## Calculated band gaps for crystals that contain caesium

Here are band gaps for 6 crystals that contain caesium. None of these are measured. They were calculated with revPBE in Quantum ESPRESSO. These calculations start from structures relaxed with LDA. Note on the mass column: it is taken from the formula, not from the calculations.

\begin{tabular}{lrrr}
\hline
crystal & structure & mean atomic mass (u) & band gap (eV) \\
\hline
Cs2ZrF6 & P-3m1 & 52.34 & 7.12 \\
Cs2HfF6 & P-3m1 & 62.03 & 8.02 \\
CsTlF3 & Fm-3m & 78.86 & 1.77 \\
CsTlCl3 & Fm-3m & 88.73 & 0.49 \\
CsTlBr3 & Fm-3m & 115.40 & 0.00 \\
CsTlI3 & cubic perovskite & 143.60 & 0.00 \\
\hline
\end{tabular}

Consider CsTlF3 1.77 eV, CsTlCl3 0.49 eV, CsTlBr3 0.00 eV. Here the band gap decreases with each step down the group. Crystals with a larger band gap mostly have a lower mean atomic mass.

The tendency does not hold for Cs2HfF6 and Cs2ZrF6. The band gap is 8.02 eV for Cs2HfF6 and 7.12 eV for Cs2ZrF6. The mean atomic mass is 62.03 u for Cs2HfF6 and 52.34 u for Cs2ZrF6, so higher for Cs2HfF6. Split the table in two. The 3 crystals that contain fluorine have a mean band gap of 5.64 eV. The rest have a mean of 0.16 eV.